The following 6 films with (100) faces are listed with their density of states near the Fermi level, maximum atomic spin moment and work function, as calculated with revPBE in the program SIESTA. The calculations start from structures that had already been relaxed with PBE.

```
crystal        crystal structure                    film  DOS within 0.2 eV of the Fermi level (states/eV per atom)  max. spin moment of an atom (μB)  work function (eV)
CaCo2P2(100)              I4/mmm                   5.8 Å                                                      0.519                              0.00                3.56
TiNbO4(100)                I-4m2                   5.9 Å                                                      0.339                              0.27                3.54
Fe7Os2C3(100)                  –  8 Å, Os at the surface                                                      0.944                              2.78                4.73
Fe3C(100)                      –  8 Å, Fe at the surface                                                      0.861                              2.82                3.54
Fe7Co2C3(100)                  –  8 Å, Co at the surface                                                      0.866                              2.92                3.72
Fe7Ru2C3(100)                  –  8 Å, Ru at the surface                                                      0.862                              2.96                3.78
```

The highest density of states near the Fermi level in the table belongs to Fe7Os2C3(100) (0.944 states/eV per atom), the lowest to TiNbO4(100) (0.339 states/eV per atom). Crystals with a larger work function tend to have a higher density of states near the Fermi level as well.

The trend does not hold everywhere. Compared with Fe3C(100), CaCo2P2(100) has a larger work function (3.56 eV against 3.54 eV), but its density of states near the Fermi level is lower (0.519 states/eV per atom against 0.861 states/eV per atom). CaCo2P2(100) and Fe3C(100) have nearly the same work function (3.56 eV and 3.54 eV) but clearly different values of the density of states near the Fermi level: 0.519 states/eV per atom and 0.861 states/eV per atom.